Computed density of states near the Fermi level, volume per atom, formation energy and density of selected crystals of space group I-4m2 that contain antimony

7 crystals of space group I-4m2 that contain antimony are listed below with their density of states near the Fermi level, volume per atom, formation energy and density. All values were calculated with LDA in VASP.

```
crystal    DOS within 0.2 eV of the Fermi level (states/eV per atom)  volume per atom (Å³)  formation energy (eV/atom)  density (g/cm³)
GaGeSbS4                                                        0.20                  19.9                     -0.3429            4.676
InB2Sb2As                                                       0.37                  21.0                      0.3107            5.981
GaGeSbSe4                                                       0.31                  22.8                     -0.1994            6.038
GaSb2As3                                                        0.29                  27.2                      0.1708            5.465
In2BSb3                                                         0.13                  27.7                      0.2873            6.051
GaGeSbTe4                                                       0.49                  27.9                     -0.0173            6.575
InGeSbTe4                                                       0.39                  29.5                     -0.0532            6.593
```

GaGeSbS4 sits at the bottom in volume per atom with 19.9 Å³. InGeSbTe4 sits at the top with 29.5 Å³. In most cases, the density is higher where the volume per atom is larger. Compare GaSb2As3 and InB2Sb2As: volume per atom 27.2 Å³ against 21.0 Å³, density 5.465 g/cm³ against 5.981 g/cm³. Despite the larger volume per atom, GaSb2As3 has the lower density. Relation used: density = mean atomic mass / volume per atom. For u and Å³, the factor 1.6605 converts the result to g/cm³.